**Calculated formation energy, volume per atom and maximum atomic spin moment of crystals of four elements**

The table below lists the formation energy, volume per atom and maximum atomic spin moment of 9 crystals of four elements, which I calculated with PBE+U in VASP. I have included the mean atomic mass, but it was not calculated in the same sense as the other columns. It comes from the formula alone.

| crystal | structure | mean atomic mass (u) | formation energy (eV/atom) | volume per atom (Å³) | max. spin moment of an atom (μB) |
|---|---|---|---|---|---|
| Cs3Gd2Br3Cl6 | R-3c | 83 | -2.50 | 37.11 | 6.9 |
| KMnZnF6 | Imma | 30 | -2.81 | 15.95 | 3.8 |
| RbEu2Ta3O10 | P4/mmm | 68 | -3.34 | 15.23 | 6.7 |
| NaCrAg2F6 | P2_1/c | 40 | -2.35 | 14.00 | 2.9 |
| K2VSi2O7 | C2/c | 25 | -2.80 | 13.01 | 1.0 |
| GaInFe2O5 | C2/c | 42 | -1.83 | 12.66 | 3.7 |
| NaMnPO4 | Pnma | 25 | -2.58 | 12.35 | 4.7 |
| V2MnP4O14 | P-1 | 24 | -2.66 | 12.31 | 4.7 |
| LiTiMnF6 | P321 | 25 | -3.32 | 12.02 | 4.7 |

Broadly, I see volume per atom and mean atomic mass rising and falling together here, in the sense that a larger volume per atom tends to come with a higher mean atomic mass. Compare KMnZnF6 and GaInFe2O5. The volume per atom is 15.95 Å³ for KMnZnF6 and 12.66 Å³ for GaInFe2O5, the mean atomic mass 30 u and 42 u. Here the crystal with the larger volume per atom has the lower mean atomic mass, contrary to the trend. If we sort the table by volume per atom, LiTiMnF6 comes at one end with 12.02 Å³ and Cs3Gd2Br3Cl6 at the other with 37.11 Å³.